Here we collect calculated mean nearest-neighbour distance and effective electron mass for 19 crystals that contain zinc. The calculations used LDA and were run in CP2K. No calculation was needed for the mean atomic mass, since it follows from the formula.

| crystal | mean nearest-neighbour distance (Å) | electron mass (mₑ) | mean atomic mass (u) |
|---|---|---|---|
| Mg3ZnF8 (Pmmm) | 1.9747 | 0.53 | 24 |
| MgZnF4 (I4_1md) | 1.9782 | 0.48 | 28 |
| ZnTeH4N2 (P2_1) | 1.3564 | 0.59 | 28 |
| Ca3ZnO4 (Pm-3m) | 2.3099 | 0.20 | 31 |
| KZnF3 (cubic perovskite) | 2.1599 | 0.50 | 32 |
| MgZn3Si2Ge2N8 (P1) | 1.8294 | 0.30 | 33 |
| MgZn2O3 (Cmc2_1) | 1.9555 | 0.23 | 34 |
| ScZnGaO4 (R3m) | 1.9482 | 0.35 | 35 |
| MgZn2CdO4 (P1) | 1.9606 | 0.17 | 41 |
| Mg3ZnTeS3 (Amm2) | 2.4144 | 0.20 | 45 |
| MgZn2CdS4 (P3m1) | 2.3445 | 0.16 | 49 |
| MgZnSeS (P3m1) | 2.3933 | 0.16 | 50 |
| ZnSn3O4 (Amm2) | 2.0808 | 0.36 | 61 |
| Zn6Te2SeS3 (Pmm2) | 2.3901 | 0.12 | 69 |
| Zn4TeSe2S (I-42m) | 2.3761 | 0.10 | 72 |
| ZnCdSe4 (P2_1/c) | 2.4743 | 0.26 | 82 |
| Zn5Te4S (R3m) | 2.5131 | 0.12 | 87 |
| Zn4Te3Se (P4mm) | 2.6083 | 0.25 | 90 |
| MgZnCd2Te4 (Pm) | 2.6986 | 0.09 | 103 |

The effective electron mass and the mean atomic mass tend to move in opposite directions here: a larger effective electron mass usually comes with a lower mean atomic mass. The trend does not hold for ZnSn3O4 and Ca3ZnO4. The effective electron mass is 0.36 mₑ for ZnSn3O4 and 0.20 mₑ for Ca3ZnO4, while the mean atomic mass is 61 u and 31 u respectively, so the mean atomic mass of ZnSn3O4 is higher. Another exception is found for Zn4Te3Se and MgZn2CdS4. With 0.25 mₑ, Zn4Te3Se has a larger effective electron mass than MgZn2CdS4 with 0.16 mₑ, while the mean atomic mass of Zn4Te3Se (90 u) is higher than that of MgZn2CdS4 (49 u). The mean effective electron mass is 0.50 mₑ for the 3 crystals that contain fluorine and 0.23 mₑ for all others.